## Table of band gaps for crystals that contain selenium

These are calculated values, not measured ones: band gaps for 17 crystals that contain selenium, computed with evGW0@r2SCAN using VASP. These runs start from structures that had already been relaxed with HSE06. The mean atomic mass column needs no calculation, since it is fixed by the formula.

<table>
<tr><th>crystal</th><th>band gap (eV)</th><th>mean atomic mass (u)</th></tr>
<tr><td>CdCu2SnSe2S2 (Amm2)</td><td>0.32</td><td>73</td></tr>
<tr><td>Ge4Te3Se (Pm)</td><td>0.40</td><td>94</td></tr>
<tr><td>Ge2Bi2Se5 (Cm)</td><td>0.52</td><td>106</td></tr>
<tr><td>Ga2TeSe (Ima2)</td><td>0.63</td><td>87</td></tr>
<tr><td>InAgSe2 (I-42d)</td><td>0.72</td><td>95</td></tr>
<tr><td>Ga2Cu2Se3S (C2)</td><td>1.11</td><td>67</td></tr>
<tr><td>BeSe (NiAs type)</td><td>1.11</td><td>44</td></tr>
<tr><td>Al2CuAsSe2 (I-4m2)</td><td>1.59</td><td>58</td></tr>
<tr><td>CdSe (zinc blende)</td><td>1.64</td><td>96</td></tr>
<tr><td>Al4HgAs4Se (R3m)</td><td>2.08</td><td>69</td></tr>
<tr><td>Be2Cd3Se4S (I-4m2)</td><td>2.17</td><td>70</td></tr>
<tr><td>YCuSeO (P4/nmm)</td><td>2.19</td><td>62</td></tr>
<tr><td>Y4Cu4Se3SO4 (I4mm)</td><td>2.24</td><td>59</td></tr>
<tr><td>MgAl4As4Se (R3m)</td><td>2.25</td><td>51</td></tr>
<tr><td>CaAl4As4Se (R3m)</td><td>2.27</td><td>53</td></tr>
<tr><td>Y2Cu2SeSO2 (Imma)</td><td>2.29</td><td>56</td></tr>
<tr><td>ZnAl4As4Se (R3m)</td><td>2.32</td><td>55</td></tr>
</table>

CdCu2SnSe2S2 sits at the low end with a band gap of 0.32 eV, and ZnAl4As4Se at the high end with 2.32 eV. There is a tendency for the band gap to be smaller where the mean atomic mass is higher. Y4Cu4Se3SO4 has a higher mean atomic mass than BeSe (59 u vs. 44 u), yet the band gap of Y4Cu4Se3SO4 is larger: 2.24 eV vs. 1.11 eV. The trend also fails for CdSe and CdCu2SnSe2S2. For CdSe the mean atomic mass is 96 u, against 73 u for CdCu2SnSe2S2, so its mean atomic mass is higher. Its band gap, however, is larger: 1.64 eV compared with 0.32 eV. Compare InAgSe2 and CdSe: almost equal in mean atomic mass (95 u vs. 96 u), yet the band gap differs clearly (0.72 eV vs. 1.64 eV). For the 3 crystals that contain yttrium, the mean band gap comes to 2.24 eV, compared with 1.37 eV for all other entries.